Point defects in crystals that contain iodine: gap between filled and empty levels and maximum atomic spin moment

This table gives calculated gap between filled and empty levels and maximum atomic spin moment for 9 point defects in crystals that contain iodine. The calculations used PBE0 and were run in VASP. The crystal structures were relaxed beforehand with PBEsol.

| crystal | crystal structure | defect | gap between filled and empty levels (eV) | max. spin moment of an atom (μB) |
|---|---|---|---|---|
| BaI2 | P-62m | 8.33% Te | 2.15 | 0.454 |
| LiI | wurtzite | S-doped, cell of 36 atoms | 2.04 | 0.478 |
| CsICl2 | R-3m | Te-doped, cell of 32 atoms | 1.73 | 0.460 |
| CuI | wurtzite | Cd-doped, cell of 36 atoms | 1.15 | 0.247 |
| Cs2Mg2I3Br3 | P-6m2 | Cs vacancy (site 2 of 2), cell of 29 atoms | 0.90 | 0.079 |
| Rb2IBr | P4/mmm | Rb vacancy (next to 4 Br and 2 I), cell of 31 atoms | 0.88 | 0.116 |
| CsRbSnI6 | F-43m | Sb-doped, cell of 36 atoms | 0.68 | 0.041 |
| AgI | wurtzite | 5.56% Zn | 0.56 | 0.201 |
| Cs2PtI6 | Fm-3m | Cs vacancy, cell of 35 atoms | 0.43 | 0.035 |

Of all entries, BaI2 with 8.33% Te has the largest gap between filled and empty levels (2.15 eV) and the Cs vacancy in Cs2PtI6 the smallest gap between filled and empty levels (0.43 eV). As a rule, a larger maximum atomic spin moment comes with a larger gap between filled and empty levels here, with some exceptions. AgI with 5.56% Zn and the Cs vacancy in Cs2Mg2I3Br3 run the other way. The maximum atomic spin moment of AgI with 5.56% Zn, at 0.201 μB, is larger than the 0.079 μB of the Cs vacancy in Cs2Mg2I3Br3, yet the gap between filled and empty levels of AgI with 5.56% Zn is smaller, at 0.56 eV against 0.90 eV.